Computed maximum shift of a host atom and defect formation energy, point defects in crystals that contain arsenic

Listed below are 8 point defects in crystals that contain arsenic with their maximum shift of a host atom and defect formation energy. All values were calculated with PBE, using the unnamed code.

| crystal | crystal structure | defect | max. shift of a host atom (Å) | defect formation energy (eV) |
|---|---|---|---|---|
| AlGaAsN | P3m1 | N vacancy, cell of 35 atoms | 0.9 | 1.14 |
| Al2BiAs | P3m1 | As interstitial, cell of 37 atoms | 1.4 | 1.31 |
| Ga3InSb3As | Amm2 | Ga vacancy (next to 2 As and 2 Sb), cell of 31 atoms | 0.3 | 1.90 |
| GaIn2SbAs2 | P3m1 | As interstitial, cell of 37 atoms | 1.0 | 2.23 |
| Zr2As3P | Pm | As vacancy (site 5 of 6), cell of 23 atoms | 0.1 | 2.28 |
| LaOs4As12 | Im-3 | As vacancy, cell of 33 atoms | 0.2 | 2.86 |
| CeZnAgAs2 | P3m1 | Ce vacancy, cell of 29 atoms | 0.1 | 2.89 |
| RuAs2 | Pnnm | As-on-Ru antisite, cell of 24 atoms | 0.2 | 4.32 |

Crystals with a larger maximum shift of a host atom mostly have a lower defect formation energy. The As-on-Ru antisite in RuAs2 and the As vacancy in Zr2As3P are an exception. The maximum shift of a host atom of the As-on-Ru antisite in RuAs2, 0.2 Å, exceeds that of the As vacancy in Zr2As3P, 0.1 Å, yet the defect formation energy of the As-on-Ru antisite in RuAs2 is higher: 4.32 eV against 2.28 eV. The lowest defect formation energy is that of the N vacancy in AlGaAsN, 1.14 eV. The highest is that of the As-on-Ru antisite in RuAs2, 4.32 eV. The defects are neutral. Their energies are for atoms exchanged with the pure elements.